Entries: 11 crystals of space group P-6m2. Columns: formation energy and volume per atom, as calculated with PBE in VASP.

| crystal | formation energy (eV/atom) | volume per atom (Å³) |
|---|---|---|
| CsRbMg2Cl6 | -1.976 | 29.09 |
| TaNbGaCo3 | -0.270 | 13.25 |
| MgNi6P4 | -0.532 | 12.00 |
| ZrHf5N6 | -1.725 | 11.76 |
| Ta2V2Pd9Rh3 | -0.385 | 14.99 |
| Mg14GaSb | -0.044 | 22.46 |
| AgAu2Sb | 0.106 | 20.29 |
| TaWB4 | -0.495 | 9.53 |
| In2Ni3Cu | 0.000 | 14.45 |
| Hf2NCl | -0.926 | 14.80 |
| LaAgO2 | -1.999 | 18.41 |

The formation energy is highest for AgAu2Sb and lowest for LaAgO2, at 0.106 eV/atom and -1.999 eV/atom. No clear link between the volume per atom and the formation energy is visible here. PBE usually gives volumes slightly larger than measured, and so densities slightly too low.